Computed minimum direct gaps of crystals that contain antimony

For 15 crystals that contain antimony, the minimum direct gaps were calculated at the MS2 level in GPAW 26.7.0. The results are tabulated below. The geometries used were taken from prior relaxations with PBEsol. The mean atomic mass listed was obtained from the formula of each crystal.

\begin{tabular}{lrrr}
\hline
crystal & structure & minimum direct gap (eV) & mean atomic mass (u) \\
\hline
LiSbF6 & R-3 & 5.781 & 30 \\
RbSbF6 & R-3 & 5.728 & 40 \\
NaSbO2 & P4mm & 1.330 & 44 \\
SrSb2O6 & P-31m & 3.695 & 47 \\
GaB3SbAs3 & Pmm2 & 0.628 & 56 \\
Al3SbAs2 & P3m1 & 1.330 & 59 \\
AlGa7Sb2P6 & Pm & 0.468 & 59 \\
K3Sb & Fm-3m & 1.372 & 60 \\
AlGaSbP & R3m & 0.862 & 62 \\
Al3Sb2As & I-4m2 & 1.373 & 67 \\
AlGa7Sb2As6 & Pm & 0.145 & 76 \\
In3SbP2 & I-4m2 & 0.268 & 88 \\
Ga3InSb4 & P-4m2 & 0.169 & 101 \\
AlIn2Sb3 & I-4m2 & 0.663 & 104 \\
AlIn3Sb4 & P3m1 & 0.390 & 107 \\
\hline
\end{tabular}

- In most cases, the crystals with the larger minimum direct gap showed the lower mean atomic mass.
- The trend did not hold for Al3Sb2As compared with GaB3SbAs3. Although Al3Sb2As had the larger minimum direct gap (1.373 eV versus 0.628 eV), its mean atomic mass (67 u) was higher than that of GaB3SbAs3 (56 u).
- Of the entries, 5 contain gallium. Their mean minimum direct gap was 0.454 eV, against 2.193 eV for the others.